# Density of states near the Fermi level, outward shift of the neighbours and maximum shift of a host atom across point defects in crystals that contain tantalum

This covers 10 point defects in crystals that contain tantalum. For each one the table gives density of states near the Fermi level, outward shift of the neighbours and maximum shift of a host atom, calculated with PBE in the unnamed plane-wave code.

```
crystal      crystal structure                                             defect  DOS within 0.4 eV of the Fermi level (states/eV per atom)  mean outward shift of neighbours (Å)  max. shift of a host atom (Å)
ZrTaIr2Si2              Pmn2_1                Ir-on-Zr antisite, cell of 24 atoms                                                        0.5                                 -0.04                          0.090
TaSe2                        –                Ta vacancy, sheet, cell of 35 atoms                                                        0.4                                 -0.02                          0.109
Ti3TaSi4                  Pmmm  Ti-on-Si antisite (site 2 of 2), cell of 32 atoms                                                        0.7                                 -0.01                          0.178
Ta2Ag                     Cmmm                Ta-on-Ag antisite, cell of 36 atoms                                                        0.9                                 -0.01                          0.105
TaW2Mo2N5                 P3m1         Mo vacancy (site 1 of 2), cell of 39 atoms                                                        0.4                                  0.01                          0.128
Ta2Nb3N5                 P-6m2          N vacancy (site 1 of 3), cell of 39 atoms                                                        0.2                                  0.01                          0.021
Ta3Nb2C5                  R-3m         Ta vacancy (site 2 of 2), cell of 39 atoms                                                        0.3                                  0.04                          0.095
Ta2VN3                      P3          V vacancy (3-fold site), cell of 35 atoms                                                        0.3                                  0.06                          0.060
Hf2Ta3Nb3C8                 Cm          C vacancy (site 5 of 8), cell of 31 atoms                                                        0.3                                  0.07                          0.093
ZrTa3C4                 P2_1/m         Ta vacancy (site 2 of 3), cell of 31 atoms                                                        0.3                                  0.07                          0.112
```

If you sort by density of states near the Fermi level, the outward shift of the neighbours mostly drops as you go. A higher density of states near the Fermi level tends to mean a smaller outward shift of the neighbours. The V vacancy in Ta2VN3 and the N vacancy in Ta2Nb3N5 go against this. The V vacancy in Ta2VN3 has the higher density of states near the Fermi level of the two (0.3 states/eV per atom against 0.2 states/eV per atom), but its outward shift of the neighbours is larger: 0.06 Å against 0.01 Å. Likewise for the Ta-on-Ag antisite in Ta2Ag and the Ir-on-Zr antisite in ZrTaIr2Si2. For the Ta-on-Ag antisite in Ta2Ag the density of states near the Fermi level is 0.9 states/eV per atom, for the Ir-on-Zr antisite in ZrTaIr2Si2 it is 0.5 states/eV per atom. So the Ta-on-Ag antisite in Ta2Ag has the higher density of states near the Fermi level. But the outward shift of the neighbours of the Ta-on-Ag antisite in Ta2Ag (-0.01 Å) is larger than that of the Ir-on-Zr antisite in ZrTaIr2Si2 (-0.04 Å).